## Point defects in crystals that contain antimony, calculated substitution energy and distance to the site's neighbours

Below are the substitution energy and distance to the site's neighbours of 13 point defects in crystals that contain antimony, as calculated using SevenNet-0 in SevenNet.

| crystal | crystal structure | defect | substitution energy (eV) | mean distance to neighbours (Å) |
|---|---|---|---|---|
| Al4SbAsP2 | P-42m | C-doped, cell of 32 atoms | 2.0 | 2.009 |
| Al4SbP3 | Cm | Si-doped, cell of 32 atoms | 1.6 | 2.426 |
| GaSb | zinc blende | W-doped, cell of 32 atoms | 3.0 | 2.667 |
| Ga4InSb5 | Cm | Zn-doped, cell of 30 atoms | 0.0 | 2.677 |
| BiSbTe2Se | – | Ti-doped, sheet, cell of 20 atoms | -1.7 | 2.719 |
| InAuSb2 | P3m1 | Ga-doped, cell of 36 atoms | -0.4 | 2.727 |
| GaIn2SbAs2 | P3m1 | Te-doped, cell of 24 atoms | 0.0 | 2.913 |
| GaIn2Sb3 | Imm2 | Sn-doped, cell of 30 atoms | 0.3 | 2.914 |
| In3Sb2P | P3m1 | Te-doped, cell of 24 atoms | -0.5 | 2.950 |
| InAlSb2 | R3m | Pb-doped, −1% biaxial strain in the (0001) plane, cell of 28 atoms | 0.5 | 2.987 |
| PbSb2Te4 | – | Ag-doped, sheet, cell of 28 atoms | 0.7 | 3.074 |
| Li6BiSb | R-3m | Mg-doped, −0.5% biaxial strain in the (0001) plane, cell of 32 atoms | 0.6 | 3.077 |
| Mo3Sb7 | Im-3m | Pb-doped, cell of 40 atoms | 0.7 | 3.093 |

The distance to the site's neighbours shows no clear dependence on the substitution energy in these results. The 3 crystals that contain phosphorus have a mean distance to the site's neighbours of 2.462 Å, against 2.885 Å for the remainder. Pb-doped Mo3Sb7 shows the largest distance to the site's neighbours in the table, at 3.093 Å, whilst C-doped Al4SbAsP2 shows the smallest, at 2.009 Å. Energies are for neutral defects, referenced to the pure elements as the source and sink of atoms.